Here you find 11 point defects in crystals that contain silicon with their distance to the site's neighbours and density of states near the Fermi level, each calculated with PBEsol in GPAW 26.7.0.

```
crystal     crystal structure                                                                defect  mean distance to neighbours (Å)  DOS within 0.4 eV of the Fermi level (states/eV per atom)
Zr3Mo3Si2                 R32                      12.5% Zn, −2% biaxial strain in the (0001) plane                             2.88                                                       0.98
Ti3TaSi4                 Pmmm                                                              16.7% Hf                             2.84                                                       0.57
Hf2PtIrSi2             Pmc2_1                                            Au-doped, cell of 24 atoms                             2.54                                                       0.43
HfTiIr2Si4                 Pm                         25% Zn, +2% biaxial strain in the (001) plane                             2.62                                                       0.42
CoSi2                    R-3m  Al-doped, −2.25% biaxial strain in the (111) plane, cell of 24 atoms                             2.46                                                       0.27
Si7Ge                      R3                                            Ga-doped, cell of 32 atoms                             2.44                                                       0.14
SiGe2Sn                  P3m1                                                              11.1% In                             2.56                                                       0.13
Si3Sn                    Pmma                                                              12.5% Ga                             2.56                                                       0.13
Si2GeSn                  P3m1                                                              5.56% In                             2.66                                                       0.13
Si3Ge2C                  P3m1                   8.33% Ga, +2.25% biaxial strain in the (0001) plane                             2.40                                                       0.12
Si2Ge3Sn                 P3m1                                            Ga-doped, cell of 24 atoms                             2.43                                                       0.10
```

Of all entries, Zr3Mo3Si2 with 12.5% Zn shows the largest distance to the site's neighbours (2.88 Å) and Si3Ge2C with 8.33% Ga the smallest (2.40 Å). You can see a tendency for the density of states near the Fermi level to be higher where the distance to the site's neighbours is larger. Compare Si2GeSn with 5.56% In and Au-doped Hf2PtIrSi2: the distance to the site's neighbours is 2.66 Å for Si2GeSn with 5.56% In and 2.54 Å for Au-doped Hf2PtIrSi2, while the density of states near the Fermi level is 0.13 states/eV per atom and 0.43 states/eV per atom. So Si2GeSn with 5.56% In has the larger distance to the site's neighbours but a lower density of states near the Fermi level. Averaged over the 5 crystals that contain germanium, the distance to the site's neighbours comes to 2.50 Å. The other crystals give a mean of 2.65 Å.